The following 6 crystals of three elements were calculated with PBE in Quantum ESPRESSO 7.5. The table gives their density, formation energy and volume per atom. The densities here tend to be slightly low, since PBE usually gives volumes slightly above measured values.

| crystal | density (g/cm³) | formation energy (eV/atom) | volume per atom (Å³) |
|---|---|---|---|
| GaInN2 (P4/mmm) | 7.64 | 0.27 | 11.55 |
| Al3IrW (I4mm) | 10.33 | -0.31 | 14.69 |
| Nb4GeC3 (P-43m) | 6.08 | 0.12 | 16.39 |
| ZnPtGe2 (P-3m1) | 9.02 | -0.20 | 18.68 |
| PdPtS2 (Pmm2) | 7.92 | -0.40 | 19.17 |
| Ge3Sn3As8 (R3) | 5.33 | 0.15 | 26.10 |

The formation energy mostly decreases as the density increases, with some exceptions. Compare GaInN2 and Nb4GeC3: the density is 7.64 g/cm³ for GaInN2 and 6.08 g/cm³ for Nb4GeC3, so GaInN2 has the higher density. Its formation energy is nevertheless higher, at 0.27 eV/atom against 0.12 eV/atom.

Averaged over the 3 crystals that contain germanium, the density is 6.81 g/cm³. For the rest of the table the mean is 8.63 g/cm³. The density ranges from 5.33 g/cm³ for Ge3Sn3As8 to 10.33 g/cm³ for Al3IrW.